Results for crystals of space group P4/mmm: volume per atom, formation energy, density of states near the Fermi level and density

The volume per atom, formation energy, density of states near the Fermi level and density in the following table are calculated values. They were obtained with PBEsol in GPAW for 16 crystals of space group P4/mmm.

```
crystal,volume per atom (Å³),formation energy (eV/atom),DOS within 0.2 eV of the Fermi level (states/eV per atom),density (g/cm³)
TaNbC2,11.0,-0.666,0.34,11.3
TiCo6Mo,11.1,-0.205,0.93,9.3
ZrTiC2,11.4,-0.835,0.16,5.9
LaYTi2O6,11.7,-3.171,0.39,6.0
La2TiRuO6,12.0,-2.720,0.26,7.2
FeSi2,12.3,-0.483,0.36,5.0
Ba2NbVO6,12.9,-2.876,0.29,6.6
Mn2CdSi,13.4,-0.028,0.56,7.8
V3Mo,13.6,-0.062,1.45,7.6
Ga2CuPt,14.2,-0.320,0.31,11.7
NbSn2BiO6,14.7,-1.375,0.26,7.2
InAgPt6,15.6,-0.163,0.88,18.5
Mg3Cu2P2S,15.8,-0.589,0.43,3.9
ZrZn2Ga,16.0,-0.466,0.31,7.6
LaGa2BiS6,20.6,-0.605,0.25,5.5
LaPbBi2,29.9,-0.580,0.60,10.6
```

The highest formation energy in the table belongs to Mn2CdSi and the lowest formation energy to LaYTi2O6. As a tendency, a crystal with a higher formation energy also has a higher density of states near the Fermi level.

One exception is LaGa2BiS6, whose formation energy of −0.605 eV/atom is higher than the −3.171 eV/atom of LaYTi2O6, whilst its density of states near the Fermi level, 0.25 states/eV per atom, is lower than 0.39 states/eV per atom. A further exception appears when Ga2CuPt is compared with Mg3Cu2P2S. The formation energy of Ga2CuPt is higher, at −0.320 eV/atom versus −0.589 eV/atom, while the density of states near the Fermi level of Ga2CuPt is lower, at 0.31 states/eV per atom versus 0.43 states/eV per atom. The 4 crystals that contain oxygen have a mean formation energy of −2.535 eV/atom, the others one of −0.417 eV/atom.

Whether all of these crystals can be made is not something these calculations can show. Some exist only as computed structures.